### Calculated defect formation energy, outward shift of the neighbours and maximum shift of a host atom of point defects in crystals that contain carbon

This table covers 13 point defects in crystals that contain carbon. For each crystal it gives the defect formation energy, outward shift of the neighbours and maximum shift of a host atom. The values come from calculations with PET-OMat-S, run in UPET.

```
crystal     crystal structure                                             defect  defect formation energy (eV)  mean outward shift of neighbours (Å)  max. shift of a host atom (Å)
TiW2CN2                 P-6m2                 W-on-Ti antisite, cell of 24 atoms                          2.67                                -0.019                          0.026
Ti2CN                  P4/mmm                  N-on-C antisite, cell of 32 atoms                         -1.73                                 0.015                          0.029
TaNb3C4                 P-6m2  Ta-on-Nb antisite (site 2 of 2), cell of 32 atoms                         -0.15                                -0.023                          0.030
TiNbC2                 P4/mmm                       Ti vacancy, cell of 31 atoms                          5.95                                 0.062                          0.073
HfWC                     P3m1                        C vacancy, cell of 26 atoms                          2.54                                 0.038                          0.082
ZrHfCO                    R3m                Zr-on-Hf antisite, cell of 28 atoms                         -0.07                                 0.050                          0.087
NbSiC2                 P6_3mc                Si-on-Nb antisite, cell of 32 atoms                         -0.11                                -0.169                          0.231
Si3Sn2C5                  R3m   C-on-Si antisite (site 2 of 3), cell of 30 atoms                          4.58                                -0.217                          0.277
MoSiC2                 P6_3mc                 C-on-Si antisite, cell of 32 atoms                          3.17                                -0.244                          0.325
Si3Ge2C                  P3m1   C-on-Ge antisite (site 1 of 2), cell of 24 atoms                          0.40                                -0.324                          0.334
TaMo2Si2C5               P3m1          C vacancy (site 4 of 5), cell of 39 atoms                          1.34                                -0.145                          0.375
Si7C                    P-4m2         Si vacancy (site 1 of 4), cell of 31 atoms                          3.05                                -0.267                          0.401
Si7Sn2C                    Cm   C-on-Sn antisite (site 1 of 2), cell of 30 atoms                          0.88                                -0.534                          0.569
```

The C-on-Sn antisite in Si7Sn2C has the largest maximum shift of a host atom in the table, at 0.569 Å. The W-on-Ti antisite in TiW2CN2 has the smallest, at 0.026 Å. As a rule, a larger outward shift of the neighbours goes with a smaller maximum shift of a host atom in this table. The Ti vacancy in TiNbC2 and the W-on-Ti antisite in TiW2CN2 form an exception. The Ti vacancy in TiNbC2 has the larger outward shift of the neighbours of the two, with 0.062 Å against -0.019 Å. Its maximum shift of a host atom, however, is larger, with 0.073 Å against 0.026 Å. The comparison of the Zr-on-Hf antisite in ZrHfCO with the Ta-on-Nb antisite in TaNb3C4 also runs against the tendency. The outward shift of the neighbours is 0.050 Å for the Zr-on-Hf antisite in ZrHfCO and -0.023 Å for the Ta-on-Nb antisite in TaNb3C4, so it is larger for the Zr-on-Hf antisite in ZrHfCO. The maximum shift of a host atom is 0.087 Å for the Zr-on-Hf antisite in ZrHfCO and 0.030 Å for the Ta-on-Nb antisite in TaNb3C4, so it is larger for the Zr-on-Hf antisite in ZrHfCO. 7 crystals in the table contain silicon. Their mean maximum shift of a host atom is 0.359 Å. The mean for the other crystals is 0.054 Å.

These defects are uncharged. Their energies refer to atoms exchanged with the pure elements.